Defect formation energy, outward shift of the neighbours and maximum shift of a host atom across point defects in crystals that contain indium

What follows is a table of 7 point defects in crystals that contain indium. The defect formation energy, outward shift of the neighbours and maximum shift of a host atom in it were calculated at the MACE-MPA-0+D3(BJ) level with MACE 0.3.16.

| crystal | crystal structure | defect | defect formation energy (eV) | mean outward shift of neighbours (Å) | max. shift of a host atom (Å) |
|---|---|---|---|---|---|
| GaIn3Te4 | P3m1 | In vacancy (site 1 of 3), cell of 31 atoms | 1.8 | -0.597 | 1.2 |
| ZnAlInSe4 | I-4 | Al-on-In antisite, cell of 35 atoms | -0.8 | -0.188 | 0.2 |
| Mg3In2SiO8 | Cm | In vacancy (site 1 of 2), cell of 27 atoms | 8.3 | 0.200 | 0.5 |
| AlInO3 | R3c | Al vacancy, cell of 39 atoms | 10.9 | 0.144 | 0.3 |
| GaIn3Se3S | P3m1 | Se-on-S antisite, cell of 32 atoms | 0.1 | 0.039 | 0.0 |
| AlGaIn6N8 | P3m1 | In vacancy (site 2 of 2), cell of 31 atoms | 5.6 | 0.079 | 0.2 |
| Al2InP3 | P3m1 | P vacancy (next to 3 Al and 1 In), −2.4% biaxial strain in the (0001) plane, cell of 23 atoms | 2.6 | -0.323 | 0.8 |

On the whole, defect formation energy and outward shift of the neighbours rise together here. Where the defect formation energy is higher, the outward shift of the neighbours is usually larger as well. The In vacancy in GaIn3Te4 and the Al-on-In antisite in ZnAlInSe4 go against the trend. The defect formation energy is higher for the In vacancy in GaIn3Te4 (1.8 eV versus -0.8 eV), but the outward shift of the neighbours of the In vacancy in GaIn3Te4 (-0.597 Å) is smaller than that of the Al-on-In antisite in ZnAlInSe4 (-0.188 Å). The defect energies are for neutral defects, with atoms taken from or given to the pure elements.